**Crystals of three elements and their calculated bulk modulus and minimum optical phonon frequency**

Using VASP with PBE+D3(BJ), the bulk modulus and minimum optical phonon frequency were calculated for 11 crystals of three elements, and the results are collected below.

| crystal | bulk modulus (GPa) | min. optical phonon at Γ (cm⁻¹) |
|---|---|---|
| HfTaSe4 (P-6m2) | 47 | 27 |
| CdSiS3 (P3m1) | 43 | 31 |
| ZrHf4S10 (C2/m) | 40 | 50 |
| ZnSnS2 (Cm) | 37 | 71 |
| Zr3Se4S2 (C2/m) | 37 | 65 |
| AsPSe3 (C2/m) | 34 | 57 |
| GaInS2 (P-3m1) | 32 | 22 |
| ZnSn3O4 (Pmm2) | 31 | 59 |
| In4Se3S (Pm) | 28 | 39 |
| ZnGeBr6 (R3) | 17 | 59 |
| CdHgI4 (P-4m2) | 14 | 17 |

The highest bulk modulus in the table belongs to HfTaSe4 (47 GPa). The lowest belongs to CdHgI4 (14 GPa). For these crystals, minimum optical phonon frequency and bulk modulus vary largely independently of one another.